# Calculated mean nearest-neighbour distance and formation energy for crystals that contain hafnium

The table lists the mean nearest-neighbour distance and formation energy of 9 crystals that contain hafnium, calculated with PBEsol in VASP 6.6.1. The mean atomic mass does not come from the calculations. It follows directly from the formula. These calculations do not establish that every crystal here can be made. Some exist only on paper.

| crystal | structure | mean atomic mass (u) | mean nearest-neighbour distance (Å) | formation energy (eV/atom) |
|---|---|---|---|---|
| ZrHfO4 | Cmmm | 55.6 | 2.0803 | −3.56 |
| Ba3HfTi2O9 | P-3m1 | 55.3 | 2.1601 | −3.31 |
| ZrHfTiN3 | P-3m1 | 59.9 | 2.1944 | −1.94 |
| HfTaNb2N4 | P3m1 | 75.2 | 2.1932 | −1.42 |
| HfNbWN3 | Imm2 | 82.9 | 2.1565 | −1.09 |
| HfSi4GeN8 | I-4 | 34.0 | 1.7673 | −1.01 |
| Zr2HfNbSi4 | Pmmm | 70.8 | 2.6682 | −0.55 |
| LaHfCoAu | Amm2 | 143.3 | 2.5609 | −0.29 |
| HfSi4GeC6 | P3m1 | 36.3 | 1.9158 | −0.05 |

The mean atomic mass and the mean nearest-neighbour distance mostly increase together across the table. The trend fails for HfNbWN3 against ZrHfTiN3: HfNbWN3 leads in mean atomic mass (82.9 u against 59.9 u), but its mean nearest-neighbour distance is smaller (2.1565 Å against 2.1944 Å). The mean nearest-neighbour distance ranges from 1.7673 Å for HfSi4GeN8 up to 2.6682 Å for Zr2HfNbSi4.